# Summary of mean nearest-neighbour distance and surface energy in films that contain aluminium

The table lists mean nearest-neighbour distance and surface energy for 10 films that contain aluminium, calculated with SevenNet-l3i5+D3(BJ) in SevenNet.

```
crystal             crystal structure    film  mean nearest-neighbour distance (Å)  surface energy (J/m²)
AlSb(110)                 zinc blende  13.1 Å                                2.650                    0.7
AlP(110)                  zinc blende  11.7 Å                                2.339                    1.1
ScAlO3(11-20)                     R3m   8.0 Å                                1.876                    1.6
Al2SiGeO7(010)                     Cm  11.8 Å                                1.720                    1.8
AlGa3As2P2(010)                    Cm   5.9 Å                                2.366                    1.0
AlN(10-10)                   wurtzite   8.1 Å                                1.830                    2.6
AlIn2SbAs2(100)                  Imm2   6.4 Å                                2.602                    0.6
Al2In3As3P2(11-20)                R3m   4.1 Å                                2.459                    0.7
Ga3AlN4(010)                       Cm   6.4 Å                                1.870                    2.1
Al2O3(001)                       C2/m  16.3 Å                                1.777                    1.8
```

A larger mean nearest-neighbour distance mostly goes with a lower surface energy. An exception: AlN(10-10) has the larger mean nearest-neighbour distance (1.830 Å against 1.720 Å for Al2SiGeO7(010)) but a higher surface energy (2.6 J/m² against 1.8 J/m²). Averaged over the 3 crystals that contain arsenic, the surface energy is 0.8 J/m². For the rest it is 1.7 J/m². Of all entries, AlN(10-10) has the highest surface energy, at 2.6 J/m², and AlIn2SbAs2(100) the lowest, at 0.6 J/m².